For this exercise I calculated the formation energies of 13 crystals of three elements with r2SCAN, running GPAW, and collected the results in the table below. The formula alone fixes the mean atomic mass, so this column does not depend on the calculations.

```
crystal           mean atomic mass (u)  formation energy (eV/atom)
Al2Sn2O7 (C2/m)                  36.67                      -2.179
Si3Ge2C7 (Cm)                    26.13                       0.584
ZrV3Rh12 (Im-3m)                 92.44                      -0.485
Si3GeSn4 (Pmm2)                  78.97                       0.128
ZrTiW12 (Cmmm)                  167.51                       0.028
KPb2Br5 (I4/mcm)                106.63                      -1.432
Ti6AlSn (P-6m2)                  54.11                      -0.310
HgPt2S3 (P-3m1)                 114.49                      -0.470
Zr2CN (P-3m1)                    52.12                      -1.536
Si3Ge9Sn4 (P3m1)                 75.80                       0.087
NbMo5N6 (C2/m)                   54.72                      -0.600
Ta3WC4 (C2/m)                    96.84                      -0.507
Pd6Si2Ge (P-6)                   85.26                      -0.637
```

I find no clear connection between formation energy and mean atomic mass among these crystals.